**The density and mean nearest-neighbour distance of crystals of space group Pm-3m that contain arsenic**

Using PBEsol in VASP 6.6.1, I worked out the density and mean nearest-neighbour distance for 13 crystals of space group Pm-3m that contain arsenic, and these calculated values make up the table below. The mean atomic mass was not calculated but simply worked out from each formula.

```
crystal   mean atomic mass (u)  density (g/cm³)  mean nearest-neighbour distance (Å)
Sr3SbAs                     92              4.0                               3.1218
Ca3BiAs                     81              4.1                               2.9543
Sc4As3P                     54              4.7                               2.6889
Sr3BiAs                    109              4.7                               3.1392
Sc4Sb3As                    78              5.5                               2.8609
La4AsP3                     90              5.5                               3.0052
La3ScAs4                    95              5.9                               2.9883
Sn4AsP3                     80              6.2                               2.7835
La4SbAs3                   113              6.3                               3.1011
Ga3InAs4                    78              6.5                               2.7045
Cd3SbAs                    107              6.6                               2.7797
Sn4Sb3As                   114              7.0                               3.0023
In4As3N                     87              7.1                               2.7345
```

On the whole, crystals with a higher mean atomic mass also have a larger mean nearest-neighbour distance, although the pattern is not perfect. Cd3SbAs goes against this. Its mean atomic mass is higher than that of Ca3BiAs (107 u against 81 u), yet its mean nearest-neighbour distance is smaller (2.7797 Å against 2.9543 Å). Another case that does not fit is Sn4Sb3As against Sr3SbAs. Although Sn4Sb3As has the higher mean atomic mass, at 114 u rather than 92 u, its mean nearest-neighbour distance of 3.0023 Å is smaller than the 3.1218 Å calculated for Sr3SbAs.